Electron affinity and band gap of sheets that contain germanium, computed values

The table below lists the electron affinity and band gap of 10 sheets that contain germanium, all calculated with rVV10 in the unnamed code.

```json
[
  {"crystal": "GeSnSb4Se8", "form": "2 layers", "electron affinity (eV)": 5.085, "band gap (eV)": 0.2},
  {"crystal": "Sc2Ge2Se5", "form": "2 layers", "electron affinity (eV)": 5.055, "band gap (eV)": 0.9},
  {"crystal": "GeSbTe3", "form": "2 layers", "electron affinity (eV)": 4.667, "band gap (eV)": 0.3},
  {"crystal": "TiGeTe6", "form": "2 layers", "electron affinity (eV)": 4.638, "band gap (eV)": 0.3},
  {"crystal": "Ge2BrN", "form": "single layer", "electron affinity (eV)": 4.534, "band gap (eV)": 1.1},
  {"crystal": "GeBiTe3", "form": "single layer", "electron affinity (eV)": 4.521, "band gap (eV)": 0.9},
  {"crystal": "GeSnBi4Te8", "form": "single layer", "electron affinity (eV)": 4.495, "band gap (eV)": 0.7},
  {"crystal": "Ge3SnI8", "form": "single layer", "electron affinity (eV)": 4.016, "band gap (eV)": 1.9},
  {"crystal": "GeS", "form": "3 layers", "electron affinity (eV)": 3.611, "band gap (eV)": 1.5},
  {"crystal": "GeSnF4", "form": "2 layers", "electron affinity (eV)": 2.632, "band gap (eV)": 3.8}
]
```

There is a general tendency for the band gap to be smaller in crystals whose electron affinity is larger. The tendency does not hold for every pair. Sc2Ge2Se5 has the larger electron affinity (5.055 eV against 4.638 eV for TiGeTe6), yet its band gap of 0.9 eV is larger than that of TiGeTe6, at 0.3 eV. The 4 crystals that contain tellurium have a mean band gap of 0.6 eV, while the remaining ones average 1.6 eV.